Calculated density of states near the Fermi level and work function of films with (101) faces

Listed below are density of states near the Fermi level and work function for 9 films with (101) faces. None of the values is measured, since all come from PBEsol calculations in GPAW 26.7.0. The crystal structures were relaxed beforehand with PBE.

| crystal | crystal structure | film | DOS within 0.2 eV of the Fermi level (states/eV per atom) | work function (eV) |
|---|---|---|---|---|
| TiAl(101) | P4/mmm | 13.9 Å | 1.119 | 4.3 |
| ZrH(101) | P4_2/mmc | 5.4 Å | 1.061 | 4.0 |
| Hf2Ga(101) | I4/mcm | 10.4 Å | 0.954 | 3.8 |
| BaCr2As2(101) | I4/mmm | 11.8 Å | 0.707 | 4.0 |
| Ni2B(101) | I4/mcm | 8.1 Å | 0.634 | 5.0 |
| RhPb2(101) | I4/mcm | 8.9 Å | 0.621 | 4.1 |
| CuO(101) | – | 10 Å, O at the surface | 0.606 | 5.1 |
| Cu4SeO3(101) | – | 10 Å, Se at the surface | 0.484 | 4.8 |
| Cu4SO3(101) | – | 10 Å, S at the surface | 0.474 | 5.1 |

The density of states near the Fermi level ranges from 0.474 states/eV per atom for Cu4SO3(101) to 1.119 states/eV per atom for TiAl(101). Crystals with a larger work function tend to have a lower density of states near the Fermi level. A counterexample is found in TiAl(101) and BaCr2As2(101). With 4.3 eV against 4.0 eV, TiAl(101) has the larger work function. With 1.119 states/eV per atom against 0.707 states/eV per atom, its density of states near the Fermi level is still higher than that of BaCr2As2(101). Crystals that contain oxygen number 3 in this table. Their mean density of states near the Fermi level is 0.521 states/eV per atom, compared with 0.849 states/eV per atom for the others.